The table below lists the volume per atom, band gap and density of 13 crystals of space group P2_1/c, all calculated with PBE in CP2K.

| crystal | volume per atom (Å³) | band gap (eV) | density (g/cm³) |
|---|---|---|---|
| TaNO | 10.70 | 2.0 | 10.91 |
| TiSnO4 | 10.76 | 1.7 | 5.93 |
| TcO2 | 10.88 | 0.0 | 6.61 |
| CaBHO3 | 11.04 | 4.9 | 2.50 |
| RhSi | 13.56 | 0.0 | 8.02 |
| SrSiN2 | 14.24 | 2.9 | 4.19 |
| CaLa2NbO6 | 14.49 | 0.0 | 5.81 |
| ZrSe2 | 24.09 | 0.4 | 5.72 |
| RuSb4 | 26.21 | 0.0 | 7.45 |
| K3GaS3 | 29.39 | 2.6 | 2.29 |
| K3GaSe3 | 33.18 | 2.0 | 3.03 |
| Rb2SrCaBr6 | 38.36 | 4.4 | 3.37 |
| Rb2SrSnBr6 | 39.57 | 1.7 | 3.59 |

As a rule, a larger band gap tends to come with a lower density in this table, though not in every case. An exception appears with TaNO and CaLa2NbO6. Although TaNO has the larger band gap (2.0 eV against 0.0 eV), its density of 10.91 g/cm³ is higher than the 5.81 g/cm³ of CaLa2NbO6. The highest density in the table belongs to TaNO (10.91 g/cm³). The lowest belongs to K3GaS3 (2.29 g/cm³).